I ran PBE calculations in CP2K for 14 crystals of space group I4/mmm that contain phosphorus, and the table collects their formation energy and density of states near the Fermi level.

\begin{tabular}{lrr}
\hline
crystal & formation energy (eV/atom) & DOS within 0.2 eV of the Fermi level (states/eV per atom) \\
\hline
LiCu2P2 & -0.33 & 0.203 \\
Sc2PC2 & -0.48 & 0.295 \\
LaPd2P2 & -0.99 & 0.302 \\
LiMg2P2 & -0.31 & 0.377 \\
LiCd2P2 & -0.03 & 0.401 \\
Pb4P & 0.11 & 0.439 \\
CsHf2P2 & -0.75 & 0.473 \\
Ga3Sb2P & 0.06 & 0.484 \\
CsZr2P2 & -0.82 & 0.503 \\
BaMnBiP & -0.59 & 0.573 \\
Bi4P & 0.29 & 0.593 \\
CsTi2P2 & -0.81 & 0.617 \\
YCu2PS2 & -0.58 & 0.886 \\
CsV2P2 & -0.52 & 0.929 \\
\hline
\end{tabular}

- The highest formation energy in the table belongs to Bi4P (0.29 eV/atom), the lowest to LaPd2P2 (-0.99 eV/atom).
- I looked for a link between formation energy and density of states near the Fermi level here and did not find a clear one.
- In the series CsTi2P2 -0.81 eV/atom, CsZr2P2 -0.82 eV/atom, CsHf2P2 -0.75 eV/atom, only one element changes, moving down its group, but the formation energy neither rises nor falls all the way.